## Density of states near the Fermi level and work function for a set of films that contain germanium

For 10 films that contain germanium, the density of states near the Fermi level and work function below were calculated with r2SCAN in VASP. The structures had been relaxed beforehand with a different method, PBE.

| crystal | crystal structure | film | DOS within 0.2 eV of the Fermi level (states/eV per atom) | work function (eV) |
|---|---|---|---|---|
| GePb3C2(11-20) | P3m1 | 6.0 Å | 0.19 | 3.67 |
| CaPd2Ge2(100) | I4/mmm | 6.5 Å | 0.51 | 3.97 |
| LaCu2Ge2(100) | I4/mmm | 8.5 Å | 0.48 | 3.98 |
| HfTiSi2Ge2(100) | C2 | 8.8 Å | 0.45 | 4.11 |
| NbGe2(0001) | P6_222 | 11.4 Å | 0.73 | 4.31 |
| WSiGe(010) | Cmmm | 16.2 Å | 0.32 | 4.39 |
| LaCo2Ge2(101) | I4/mmm | 11.4 Å | 0.84 | 4.51 |
| Pd2SiGe(100) | Pmn2_1 | 8.7 Å | 0.39 | 4.64 |
| NiGe(100) | Pnma | 10.8 Å | 0.43 | 4.75 |
| CoGe(110) | C2/m | 10.7 Å | 0.72 | 4.83 |

The work function gives no clear guide to the density of states near the Fermi level here. LaCo2Ge2(101) has the highest density of states near the Fermi level in the table, 0.84 states/eV per atom. GePb3C2(11-20) has the lowest density of states near the Fermi level, 0.19 states/eV per atom.